Crystals of space group P4/nmm compared by band gap, density and mean nearest-neighbour distance

For 10 crystals of space group P4/nmm, the band gap, density and mean nearest-neighbour distance were computed with AM05, using SIESTA. The results are given in the table.

```
crystal  band gap (eV)  density (g/cm³)  mean nearest-neighbour distance (Å)
WO3               0.38            6.918                               1.8288
KCdSb             0.00            4.890                               3.1385
LaClO             4.16            5.506                               2.6246
KMgP              1.78            2.091                               2.8965
SrZnNF            1.44            5.466                               2.2796
KMgAs             1.25            2.845                               2.9741
KMgSb             1.37            3.217                               3.1573
KMgBi             0.46            4.476                               3.2255
KTiBiO4           2.27            6.071                               2.1101
SnClF             2.43            4.925                               2.6750
```

Crystals with a higher density mostly have a smaller mean nearest-neighbour distance, though this is a tendency and not a strict rule. The trend does not hold for KMgBi and KMgP. The density is 4.476 g/cm³ for KMgBi and 2.091 g/cm³ for KMgP, while the mean nearest-neighbour distance is 3.2255 Å and 2.8965 Å respectively, so the mean nearest-neighbour distance of KMgBi is larger.

Looking at the density column, the largest value is 6.918 g/cm³ for WO3 and the smallest is 2.091 g/cm³ for KMgP. If we separate out the 4 crystals that contain magnesium, their mean density comes to 3.157 g/cm³, against 5.629 g/cm³ for the rest. For KMgP 2.091 g/cm³, KMgAs 2.845 g/cm³, KMgSb 3.217 g/cm³, KMgBi 4.476 g/cm³, where one element moves down its group and the rest is unchanged, the density increases with each step.